## Films with (11-20) faces that contain lead, computed surface energy and mean nearest-neighbour distance

This table holds surface energy and mean nearest-neighbour distance for 10 films with (11-20) faces that contain lead, all calculated in UPET at the PET-OMAD-S level.

| crystal | crystal structure | film | surface energy (J/m²) | mean nearest-neighbour distance (Å) |
|---|---|---|---|---|
| MgPb2(11-20) | P-6m2 | 3.5 Å | 0.462 | 3.11 |
| Pb3TeSeS(11-20) | P3m1 | 8.9 Å | 0.319 | 2.83 |
| SnPbTeS(11-20) | R3m | 6.5 Å | 0.467 | 2.74 |
| SiGe2Pb3(11-20) | P3m1 | 6.8 Å | 0.508 | 2.67 |
| CaAl2SiPb(11-20) | P3m1 | 4.3 Å | 0.685 | 2.64 |
| CdPbSeS(11-20) | R3m | 4.1 Å | 0.235 | 2.57 |
| SiGe2Pb(11-20) | P3m1 | 4.2 Å | 0.697 | 2.45 |
| Si7Pb(11-20) | R3m | 9.9 Å | 1.093 | 2.38 |
| GeSnPb3C3(11-20) | P3m1 | 7.9 Å | 0.876 | 2.26 |
| SnPbO2(11-20) | R3m | 3.8 Å | -0.062 | 2.14 |

Within these crystals, surface energy says little about mean nearest-neighbour distance. At the top of the surface energy range is Si7Pb(11-20) with 1.093 J/m². At the bottom is SnPbO2(11-20) with -0.062 J/m². Averaged over the 4 crystals that contain silicon, surface energy is 0.746 J/m². Over the remaining crystals it is 0.383 J/m².